Calculated ionisation energy and band gap of films that contain gallium

Calculations with PBEsol in GPAW with local orbitals gave the ionisation energy and band gap of 12 films that contain gallium. The table shows the results.

| crystal | crystal structure | film | ionisation energy (eV) | band gap (eV) |
|---|---|---|---|---|
| LiGaS2(100) | Pna2_1 | 9.8 Å | 5.9 | 2.43 |
| AlGaSbAs(11-20) | P3m1 | 4.2 Å | 5.2 | 1.62 |
| Ga2CS(11-20) | R3m | 10.5 Å | 5.1 | 0.98 |
| GaCuS2(11-20) | P3m1 | 7.5 Å | 5.0 | 0.96 |
| GaCuSe2(110) | I-42d | 7.9 Å | 5.0 | 1.15 |
| Ga3InSbAs3(010) | Cm | 10.4 Å | 4.8 | 0.67 |
| AlGa3Sb4(11-20) | P3m1 | 8.6 Å | 4.8 | 0.97 |
| GaAuTeSe(11-20) | R3m | 6.4 Å | 4.8 | 0.36 |
| Ga2SbAs(11-20) | R3m | 8.3 Å | 4.7 | 0.80 |
| AlGaBSb3(11-20) | P3m1 | 8.3 Å | 4.6 | 0.50 |
| Ga3SbAs2(010) | Imm2 | 12.4 Å | 4.5 | 0.56 |
| GaSb(110) | zinc blende | 8.6 Å | 4.4 | 0.59 |

The band gap and the ionisation energy tend to rise together. A larger band gap usually goes with a higher ionisation energy. An exception is GaSb(110). Its band gap of 0.59 eV is larger than the 0.36 eV of GaAuTeSe(11-20). Its ionisation energy of 4.4 eV is lower than the 4.8 eV of GaAuTeSe(11-20). Crystals that contain sulfur number 3. On average their band gap is 1.46 eV, against 0.80 eV for the others.